Here are 11 films with (001) faces with their electron affinity, ionisation energy and band gap. The values come from HSE06@PBE calculations run in GPAW. The atomic positions and cells were relaxed with r2SCAN first, and the calculations here were run on those structures.

```
crystal	crystal structure	film	electron affinity (eV)	ionisation energy (eV)	band gap (eV)
Li4PH(001)	I4_1/a	12.1 Å	1.8	3.834	2.1
MgS(001)	rock salt	7.8 Å	2.4	6.230	3.8
HfO2(001)	Pbca	15.1 Å	3.3	8.353	5.1
AlN(001)	–	8 Å, Al at the surface	1.2	5.646	4.4
MgSiO3(001)	C2/c	9.8 Å	2.5	7.508	5.0
TaAlO4(001)	P2/c	9.8 Å	3.1	7.989	4.9
InCl(001)	Cmcm	11.3 Å	3.1	5.455	2.4
MgGeO3(001)	Pnma	5.0 Å	3.6	7.488	3.9
MgSe(001)	rock salt	5.4 Å	2.8	6.106	3.3
BaO2(001)	I4/mmm	6.9 Å	1.5	5.660	4.2
NaBF4(001)	Cmcm	10.4 Å	1.1	11.101	10.0
```

At the top end for band gap is NaBF4(001) with 10.0 eV. At the bottom is Li4PH(001) with 2.1 eV. Broadly, the crystals with a larger band gap are the ones with a higher ionisation energy, though there are exceptions. One exception is AlN(001) compared with MgS(001): the band gap of AlN(001) is larger (4.4 eV against 3.8 eV), but its ionisation energy is lower, at 5.646 eV against 6.230 eV.